What follows is a table of shear moduli for 12 crystals that contain ruthenium, computed with WC in SIESTA. The mean atomic mass column did not need any calculation, since it comes straight from the chemical formula.

```
crystal,structure,mean atomic mass (u),shear modulus (GPa)
FeRuS4,P2/m,47.5,122.58
Pt3Ru,Cu3Au type,171.6,118.60
Al2NiRu,P4/mmm,53.4,111.25
RuWO4,Cmmm,58.2,108.30
HfRu,CsCl type,139.8,105.49
Ni3Ru,Cu3Au type,69.3,102.68
Pd3Ru,Cu3Au type,105.1,97.39
RuO2,rutile,44.4,92.61
FeRuSe4,P2/m,78.8,89.70
ZrRuTe,half-Heusler,106.6,64.82
HfRuTe,half-Heusler,135.7,60.98
ScRu,CsCl type,73.0,59.77
```

- Of the crystals in the table, FeRuS4 has the highest shear modulus (122.58 GPa) and ScRu the lowest shear modulus (59.77 GPa).
- Knowing the shear modulus of a crystal here tells you little about its mean atomic mass.
- Look at Ni3Ru 102.68 GPa, Pd3Ru 97.39 GPa, Pt3Ru 118.60 GPa, where just one element goes down the periodic table within its group. The shear modulus does not move in one direction along the series.